The change in volume per atom and density of states near the Fermi level of point defects in crystals that contain titanium from calculation

The table lists the change in volume per atom and density of states near the Fermi level of 12 point defects in crystals that contain titanium. I calculated all values with r2SCAN in VASP 6.6.1.

| crystal | crystal structure | defect | change in volume (%) | DOS within 0.4 eV of the Fermi level (states/eV per atom) |
|---|---|---|---|---|
| Ti3Sb | Pm-3n | 25% Ga | -1.57 | 1.378 |
| Ti3NbSi2Ge2 | Pmmm | 25% Al | -0.99 | 0.565 |
| Ti2AlW2C3 | P3m1 | 25% Ge | -0.39 | 0.310 |
| Zr3Ti3C2N4 | Pmm2 | 8.33% Hf | -0.24 | 0.326 |
| HfTiC2 | R-3m | B-doped, cell of 28 atoms | 0.78 | 0.162 |
| Ti | hcp | 6.25% Mg | 0.96 | 1.081 |
| TiCo6W | P4/mmm | Zr-doped, cell of 32 atoms | 1.50 | 0.840 |
| HfTiW4 | F-43m | 25% Nb | 1.85 | 0.602 |
| Ti2Ta2NbC5 | R3m | 5% P | 2.36 | 0.296 |
| TiNbN2 | P3m1 | 25% C | 2.52 | 0.621 |
| Ti3WC4 | R-3m | 25% B | 2.84 | 0.348 |
| HfTiCN | R3m | Pb-doped, cell of 28 atoms | 3.16 | 0.298 |

Of the crystals in the table, Pb-doped HfTiCN has the largest change in volume per atom, at 3.16 %, and Ti3Sb with 25% Ga has the smallest change in volume per atom, at -1.57 %. Knowing the change in volume per atom of a crystal in this set says little about its density of states near the Fermi level.